**Overview of substitution energy and density of states near the Fermi level in aluminium-doped crystals**

The following 8 aluminium-doped crystals were calculated with PBE in CP2K 2026.2. The table gives their substitution energy and density of states near the Fermi level.

| crystal | crystal structure | defect | substitution energy (eV) | DOS within 0.4 eV of the Fermi level (states/eV per atom) |
|---|---|---|---|---|
| CoPdO2 | R-3m | Al-doped, cell of 28 atoms | −4.563 | 0.303 |
| Cr2CuSe4 | spinel | Al-doped, cell of 28 atoms | −1.361 | 0.240 |
| W3MoSi8 | Cmmm | Al-doped, cell of 36 atoms | −0.036 | 0.160 |
| IrSi | Pnma | Al-doped, cell of 32 atoms | 0.130 | 0.370 |
| MoSiC2 | P6_3mc | Al-doped, cell of 32 atoms | 0.220 | 0.447 |
| NbSnS2 | P6_3/mmc | Al-doped, cell of 32 atoms | 0.380 | 0.346 |
| ZrTi3Si4 | Cmc2_1 | Al-doped, cell of 32 atoms | 0.827 | 0.421 |
| LaRuSi | P4/nmm | Al-doped, cell of 24 atoms | 0.934 | 0.711 |

- Of the crystals in the table, Al-doped LaRuSi has the highest density of states near the Fermi level, at 0.711 states/eV per atom, and Al-doped W3MoSi8 has the lowest density of states near the Fermi level, at 0.160 states/eV per atom.
- In general, a higher density of states near the Fermi level goes with a higher substitution energy in this table.
- The tendency does not hold for Al-doped CoPdO2 and Al-doped W3MoSi8. Although Al-doped CoPdO2 has a higher density of states near the Fermi level (0.303 states/eV per atom against 0.160 states/eV per atom), its substitution energy is lower (−4.563 eV against −0.036 eV).

Only neutral defects are considered, and atoms are exchanged with the pure elements in the energies given.